## Computed maximum zone-centre phonon frequency without LO shift and density of states near the Fermi level for crystals of three elements

The table lists the maximum zone-centre phonon frequency without LO shift and density of states near the Fermi level of 8 crystals of three elements, calculated with r2SCAN in VASP.

```
crystal   structure  max. phonon at Γ, no LO shift (cm⁻¹)  DOS within 0.2 eV of the Fermi level (states/eV per atom)
FeRu2Si     Heusler                                   301                                                       0.45
Co3PtSi4         R3                                   407                                                       0.42
Al2NiRh      P4/mmm                                   411                                                       0.41
YInAu2      Heusler                                   147                                                       0.40
CoPtSi4      P4/mmm                                   422                                                       0.19
NiIrSi4      P4/mmm                                   428                                                       0.17
AlWO4          Cmmm                                   891                                                       0.16
TaVN2         P-6m2                                   653                                                       0.06
```

Maximum zone-centre phonon frequency without LO shift and density of states near the Fermi level are negatively correlated in this set: crystals whose maximum zone-centre phonon frequency without LO shift is higher mostly have a lower density of states near the Fermi level. The trend does not hold for Co3PtSi4 and YInAu2. Although the maximum zone-centre phonon frequency without LO shift of Co3PtSi4, 407 cm⁻¹, is higher than that of YInAu2, 147 cm⁻¹, the density of states near the Fermi level of Co3PtSi4 (0.42 states/eV per atom) is higher than that of YInAu2 (0.40 states/eV per atom). Among these crystals, FeRu2Si has the highest density of states near the Fermi level (0.45 states/eV per atom) and TaVN2 the lowest density of states near the Fermi level (0.06 states/eV per atom).